Here we compare 6 crystals of two elements in terms of their minimum direct gaps. The values were computed with LDA, using FLEUR. These calculations start from structures previously relaxed with PBE. Unlike the other columns, the mean atomic mass is not calculated but read off from the formula.

| crystal | structure | mean atomic mass (u) | minimum direct gap (eV) |
|---|---|---|---|
| Tl2Te5 | I4/m | 150 | 0.185 |
| Ga2Te5 | I4/m | 111 | 0.929 |
| In2Te5 | I4/m | 124 | 0.969 |
| B2Te5 | I4/m | 94 | 1.101 |
| GaP | wurtzite | 50 | 1.114 |
| AlP | zinc blende | 29 | 2.863 |

Of the crystals in the table, AlP has the largest minimum direct gap, at 2.863 eV, and Tl2Te5 the smallest, at 0.185 eV. As a rule, crystals with a larger minimum direct gap tend to have a lower mean atomic mass, though the tendency is not strict. One exception is In2Te5: its minimum direct gap of 0.969 eV is larger than that of Ga2Te5 (0.929 eV), but its mean atomic mass, 124 u, is higher than the 111 u of Ga2Te5. No simple group trend appears in Ga2Te5 0.929 eV, In2Te5 0.969 eV, Tl2Te5 0.185 eV: as one element moves down its group, the minimum direct gap does not change monotonically.